Crystals that contain tin and their calculated band gaps

Using CP2K 2026.2 at the PBE level, the band gaps were computed for 11 crystals that contain tin, and the table below reports them. A prior relaxation with PBEsol provided the crystal structures on which these calculations are based. While the other values are calculated, the mean atomic mass is simply obtained from the chemical formula.

<table>
<tr><th>crystal</th><th>structure</th><th>mean atomic mass (u)</th><th>band gap (eV)</th></tr>
<tr><td>Si3SnC4</td><td>P3m1</td><td>31.38</td><td>1.3</td></tr>
<tr><td>SnSiO4</td><td>C222_1</td><td>35.13</td><td>3.1</td></tr>
<tr><td>Mg2ZnSnO4</td><td>I4mm</td><td>37.09</td><td>1.6</td></tr>
<tr><td>GeSn3O8</td><td>Cm</td><td>46.40</td><td>1.1</td></tr>
<tr><td>Sr2NbSnO6</td><td>P4/mmm</td><td>48.29</td><td>0.0</td></tr>
<tr><td>Ge2SnC3</td><td>Imm2</td><td>50.00</td><td>1.4</td></tr>
<tr><td>HfSnO4</td><td>P-4m2</td><td>60.20</td><td>1.9</td></tr>
<tr><td>Y2CdPdSn4</td><td>P4/mmm</td><td>108.94</td><td>0.0</td></tr>
<tr><td>Ca2Sn5Pb</td><td>Pmmm</td><td>110.11</td><td>0.0</td></tr>
<tr><td>Ag3Sn</td><td>Pmmn</td><td>110.58</td><td>0.0</td></tr>
<tr><td>Ag3Sn</td><td>Cu3Au type</td><td>110.58</td><td>0.0</td></tr>
</table>

Comparing the columns shows that a smaller band gap mostly accompanies a higher mean atomic mass, even if the pattern has exceptions. The comparison between HfSnO4 and Si3SnC4 departs from this pattern, since HfSnO4 has the higher mean atomic mass, 60.20 u against 31.38 u, while its band gap is larger, 1.9 eV against 1.3 eV. The 5 crystals that contain oxygen have a mean band gap of 1.5 eV, while the remaining crystals average 0.5 eV.